Below are 10 crystals of space group P3m1 that contain carbon with their bulk modulus, formation energy, Young's modulus and mean nearest-neighbour distance. All values were calculated with MACE-MPA-0 using MACE.

```
crystal    bulk modulus (GPa)  formation energy (eV/atom)  Young's modulus (GPa)  mean nearest-neighbour distance (Å)
TaSi5C6                205.49                       −0.16                  300.1                                1.924
Nb2WCN2                352.47                       −0.58                  346.2                                2.198
ZrNbWC3                334.07                       −0.46                  423.4                                2.233
HfW5CN5                404.76                       −0.32                  448.8                                2.187
NbV2BC2                297.24                       −0.45                  424.5                                2.118
NbInC2                 124.03                        0.55                  104.6                                2.096
Ta4GeSnC4              127.29                        0.10                   69.4                                2.138
HfCr5CN5               251.71                       −0.49                  312.1                                2.059
V2GeSnC2               104.90                        0.33                   74.2                                2.049
TaNbC                  259.33                       −0.58                  277.4                                2.193
```

The mean formation energy is −0.46 eV/atom over the 3 crystals that contain nitrogen and −0.10 eV/atom over the remainder. The bulk modulus and the formation energy broadly run in opposite directions: crystals with a higher bulk modulus generally have a lower formation energy.

Compare HfW5CN5 with TaNbC: the bulk modulus is 404.76 GPa against 259.33 GPa, so higher for HfW5CN5, while the formation energy of HfW5CN5 is higher, −0.32 eV/atom against −0.58 eV/atom. A further exception is NbV2BC2 against HfCr5CN5. NbV2BC2 has the higher bulk modulus (297.24 GPa against 251.71 GPa), yet its formation energy, at −0.45 eV/atom, is higher than the −0.49 eV/atom of HfCr5CN5.